**Table: distance to the site's neighbours and change in volume per atom for point defects in crystals that contain potassium**

We ran PET-OMAD-S calculations in UPET on 8 point defects in crystals that contain potassium and collected their distance to the site's neighbours and change in volume per atom in the table below.

| crystal | crystal structure | defect | mean distance to neighbours (Å) | change in volume (%) |
|---|---|---|---|---|
| KCSN | Pbcm | 12.5% Ca | 2.49 | -2.8 |
| KBi2 | I4_1/amd | 25% Sr, +3.6% biaxial strain in the (001) plane | 3.96 | -1.1 |
| K4Na4AsPCl2 | Pm | Se-doped, cell of 24 atoms | 3.23 | -0.7 |
| K2AgBiSb2 | P-4m2 | Pb-doped, cell of 24 atoms | 3.05 | -0.4 |
| KLaTi2O6 | Amm2 | Bi-doped, cell of 40 atoms | 2.73 | 0.5 |
| KAu4Sn2 | I4/mcm | Rb-doped, cell of 28 atoms | 3.48 | 0.7 |
| K4TeSe | R-3m | 14.3% I | 3.63 | 2.0 |
| KH | rock salt | Cs-doped, cell of 32 atoms | 2.96 | 2.9 |

Plotting the change in volume per atom against the distance to the site's neighbours for this set gives no clear pattern. Of all the entries, Cs-doped KH has the largest change in volume per atom, at 2.9 %, and KCSN with 12.5% Ca has the smallest, at -2.8 %.